### Density, volume per atom and minimum direct gap of crystals of space group Pnma

This table gathers calculated values of the density, volume per atom and minimum direct gap for 8 crystals of space group Pnma. All of them come from r2SCAN+D4 calculations run in the unnamed plane-wave code.

```
crystal   density (g/cm³)  volume per atom (Å³)  minimum direct gap (eV)
H4CSN2              1.496                 10.56                      3.8
CaH2                1.997                 11.67                      4.3
SeC2S2N2            2.386                 19.40                      2.6
Sr3SiO              4.002                 25.47                      0.6
Sb2S3               4.532                 24.89                      1.6
SrZnO2              5.637                 13.62                      2.8
BiSI                6.467                 31.49                      2.2
BiSbSe3             6.669                 28.27                      1.2
```

Looking at the volume per atom column, BiSI stands at the top with 31.49 Å³, whereas H4CSN2, at 10.56 Å³, has the smallest volume per atom of the table. Across the table, crystals with a larger volume per atom mostly have a smaller minimum direct gap, although the link is not strict. The comparison between BiSI and Sr3SiO departs from this pattern, since BiSI has the larger volume per atom, 31.49 Å³ against 25.47 Å³, while its minimum direct gap is larger, 2.2 eV against 0.6 eV.